The table lists density, maximum zone-centre phonon frequency without LO shift and mean nearest-neighbour distance for 14 crystals that contain indium, all calculated with PBEsol in VASP.

| crystal | density (g/cm³) | max. phonon at Γ, no LO shift (cm⁻¹) | mean nearest-neighbour distance (Å) |
|---|---|---|---|
| Li2AlIn (Heusler) | 3.843 | 352.4 | 2.795 |
| NaInBrCl (P4mm) | 4.133 | 155.8 | 3.068 |
| Al3InAs4 (Pm) | 4.264 | 359.2 | 2.474 |
| YInP2 (P4/mmm) | 5.093 | 283.1 | 2.764 |
| In3SbP2 (P3m1) | 5.171 | 309.3 | 2.605 |
| AlGa2In3As6 (P-4m2) | 5.238 | 355.0 | 2.512 |
| In5SbAs2P2 (I-4m2) | 5.334 | 301.7 | 2.615 |
| In3SbAsP (Cm) | 5.420 | 302.6 | 2.611 |
| InBN2 (P-6m2) | 5.542 | 812.2 | 1.943 |
| In3Sb2As (I-4m2) | 5.652 | 193.2 | 2.743 |
| AlInSbN (P-4m2) | 5.689 | 568.6 | 2.233 |
| InCu3O2 (Cmce) | 6.006 | 630.5 | 1.932 |
| KIn2TlC2 (P-6m2) | 6.489 | 501.0 | 2.550 |
| InAuTe2 (I-42d) | 7.218 | 164.6 | 2.739 |

Sorting by mean nearest-neighbour distance roughly reverses the order by maximum zone-centre phonon frequency without LO shift, with a larger mean nearest-neighbour distance usually meaning a lower maximum zone-centre phonon frequency without LO shift. Not every pair follows the tendency. The mean nearest-neighbour distance of Li2AlIn is larger than that of In5SbAs2P2 (2.795 Å versus 2.615 Å), while its maximum zone-centre phonon frequency without LO shift of 352.4 cm⁻¹ is higher than the 301.7 cm⁻¹ of In5SbAs2P2. Looking down the maximum zone-centre phonon frequency without LO shift column, the values run from 155.8 cm⁻¹ for NaInBrCl to 812.2 cm⁻¹ for InBN2.